Table of formation energy, effective electron mass and minimum direct gap for crystals that contain tantalum

I used SIESTA with PBE to calculate the formation energy, effective electron mass and minimum direct gap of 7 crystals that contain tantalum. The table collects the results.

\begin{tabular}{lrrrr}
\hline
crystal & structure & formation energy (eV/atom) & electron mass (mₑ) & minimum direct gap (eV) \\
\hline
YScTa2O8 & I-4 & -3.26 & 2.946 & 4.0 \\
ScTaO4 & P2\_1 & -3.21 & 2.323 & 3.1 \\
Li2TaPO6 & R3 & -2.33 & 1.191 & 3.8 \\
RbLiTa2O6 & R3m & -2.67 & 0.680 & 2.6 \\
TaPb2BiO6 & Amm2 & -1.78 & 0.555 & 1.9 \\
YTaPb2O6 & Amm2 & -2.35 & 0.456 & 3.1 \\
LaTaPb2O6 & C2/m & -2.34 & 0.356 & 1.9 \\
\hline
\end{tabular}

The effective electron mass of YScTa2O8, 2.946 mₑ, is the largest in the table, and that of LaTaPb2O6, 0.356 mₑ, is the smallest. I find that a larger effective electron mass usually goes with a larger minimum direct gap here. The tendency does not hold for RbLiTa2O6 and YTaPb2O6. The effective electron mass of RbLiTa2O6 is larger (0.680 mₑ against 0.456 mₑ), but its minimum direct gap (2.6 eV) is smaller than that of YTaPb2O6 (3.1 eV). Separating out the 3 crystals that contain lead gives a mean effective electron mass of 0.456 mₑ for them and 1.785 mₑ for the rest.